Computed longitudinal speed of sound, Poisson's ratio, Young's modulus and minimum optical phonon frequency for crystals that contain copper

What follows are the calculated longitudinal speed of sound, Poisson's ratio, Young's modulus and minimum optical phonon frequency of 14 crystals that contain copper. The method was PET-OMat-S, and the program was UPET.

| crystal | structure | longitudinal speed of sound (km/s) | Poisson's ratio | Young's modulus (GPa) | min. optical phonon at Γ (cm⁻¹) |
|---|---|---|---|---|---|
| TaCoCu | Imma | 4.8 | 0.3118 | 213.36 | -43.6 |
| In2NiCu | C2/m | 4.1 | 0.3172 | 95.52 | 33.8 |
| NiCuAuSn | Pmm2 | 3.6 | 0.3929 | 75.22 | 47.5 |
| ZnCuSeS | P3m1 | 4.4 | 0.3547 | 58.35 | 61.6 |
| Al6CuPt3Rh2 | Cmmm | 5.0 | 0.3537 | 151.46 | 70.2 |
| CoCuAg2 | Pmm2 | 4.0 | 0.3723 | 86.49 | 71.9 |
| AlIn2Cu3O6 | C2/m | 5.9 | 0.3239 | 143.21 | 75.3 |
| Cu3Rh | Cmmm | 5.0 | 0.3508 | 150.66 | 83.2 |
| CuPtIrRu | P4mm | 4.9 | 0.2837 | 300.54 | 91.9 |
| Al5CuWMo | P4/mmm | 6.4 | 0.2166 | 244.69 | 92.4 |
| TiCu4W | F-43m | 4.9 | 0.3292 | 164.64 | 96.1 |
| CeCuBi | half-Heusler | 3.3 | 0.3187 | 68.39 | 112.7 |
| TiCoCuRu | P4mm | 5.5 | 0.3146 | 189.68 | 145.1 |
| CoCu3 | I4/mmm | 5.0 | 0.3366 | 147.54 | 176.9 |

NiCuAuSn has the highest Poisson's ratio in the table. The lowest belongs to Al5CuWMo. Crystals with a higher Poisson's ratio tend to have a lower Young's modulus. Al6CuPt3Rh2 and CeCuBi break the pattern. The Poisson's ratio of Al6CuPt3Rh2, 0.3537, is higher than the 0.3187 of CeCuBi. Even so, its Young's modulus is higher: 151.46 GPa against 68.39 GPa. Crystals that contain aluminium number 3 here. They have a mean Poisson's ratio of 0.2981, while the others have one of 0.3348. The Poisson's ratio of TaCoCu is 0.3118, and that of In2NiCu is 0.3172. These are nearly the same. The Young's modulus, 213.36 GPa against 95.52 GPa, is clearly not. Some frequencies in the table carry a minus sign. This is the usual way to write an imaginary frequency, and it shows that the structure is not stable as given.